### Crystals of space group Cmcm: band gap and bulk modulus

The following table gives band gap and bulk modulus for 6 crystals of space group Cmcm. The values were obtained from PBEsol calculations performed with the unnamed code.

```
crystal  band gap (eV)  bulk modulus (GPa)
WO3               1.35                 162
Ca3SnH2           0.06                  38
SnS               0.03                  41
ScAl              0.00                  76
Ga                0.00                  52
ZrSi2             0.00                 133
```

Of all entries, the bulk modulus is highest for WO3, at 162 GPa, and lowest for Ca3SnH2, at 38 GPa. Comparing bulk modulus with band gap across the table reveals no clear trend.

Calculations at the PBEsol level typically yield band gaps below the measured values.